## Table of effective electron mass, Debye temperature and bulk modulus for crystals of space group C2 that contain sulfur

Listed here are 9 crystals of space group C2 that contain sulfur with their effective electron mass, Debye temperature and bulk modulus, as calculated with PBEsol in the unnamed code.

| crystal | electron mass (mₑ) | elastic Debye temperature (K) | bulk modulus (GPa) |
|---|---|---|---|
| Ga2Cu2TeS3 | 0.098 | 317.2 | 77.18 |
| Ge3SnS8 | 0.407 | 212.8 | 18.92 |
| Zn2Cd4TeS5 | 0.110 | 237.0 | 61.29 |
| ZnAu2SiSe2S2 | 0.179 | 200.2 | 53.83 |
| Li2Ga2SeS3 | 0.305 | 301.4 | 44.62 |
| Ga2Cu2Se3S | 0.052 | 298.3 | 74.73 |
| Al2Ag2Se3S | 0.145 | 226.1 | 55.26 |
| Ga2Cu2Te3S | 0.059 | 255.3 | 62.20 |
| ZnCu2SiSe2S2 | 0.139 | 329.2 | 82.40 |

Of the crystals listed, Ge3SnS8 has the largest effective electron mass, 0.407 mₑ, and Ga2Cu2Se3S the smallest, 0.052 mₑ. On the whole, the effective electron mass is smaller where the bulk modulus is higher. ZnCu2SiSe2S2 has a higher bulk modulus than Ga2Cu2Te3S (82.40 GPa against 62.20 GPa), yet its effective electron mass is larger: 0.139 mₑ against 0.059 mₑ. I compared the 4 crystals that contain copper with the remainder. Their mean effective electron mass is 0.087 mₑ, that of the others 0.229 mₑ.